Here are 8 crystals of four elements with their elastic constant C13, bulk modulus and shear modulus. These values come from SevenNet-l3i5 calculations run in SevenNet 0.13.0.

<table>
<tr><th>crystal</th><th>structure</th><th>C13 (GPa)</th><th>bulk modulus (GPa)</th><th>shear modulus (GPa)</th></tr>
<tr><td>Ti2Al5Co2Rh5</td><td>P4mm</td><td>190</td><td>202</td><td>51.4</td></tr>
<tr><td>ZrSnPb2O6</td><td>R3m</td><td>68</td><td>114</td><td>48.9</td></tr>
<tr><td>CsAlSiO4</td><td>P6_3</td><td>38</td><td>67</td><td>44.0</td></tr>
<tr><td>AlInAsP</td><td>P3m1</td><td>36</td><td>62</td><td>32.2</td></tr>
<tr><td>Al4CoNiPd2</td><td>I4mm</td><td>139</td><td>150</td><td>31.8</td></tr>
<tr><td>Ca3TiBi2C</td><td>P-6m2</td><td>39</td><td>60</td><td>17.6</td></tr>
<tr><td>TiZnCS</td><td>R3m</td><td>34</td><td>54</td><td>16.1</td></tr>
<tr><td>Cs4NbAlBr12</td><td>R-3m</td><td>4</td><td>7</td><td>3.0</td></tr>
</table>

- Bulk modulus and elastic constant C13 broadly move in the same direction in this set: a higher bulk modulus tends to come with a higher elastic constant C13.
- CsAlSiO4 and Ca3TiBi2C go against the trend. The bulk modulus is higher for CsAlSiO4 (67 GPa versus 60 GPa), but the elastic constant C13 of CsAlSiO4 (38 GPa) is lower than that of Ca3TiBi2C (39 GPa).
- The bulk modulus ranges from 7 GPa for Cs4NbAlBr12 up to 202 GPa for Ti2Al5Co2Rh5.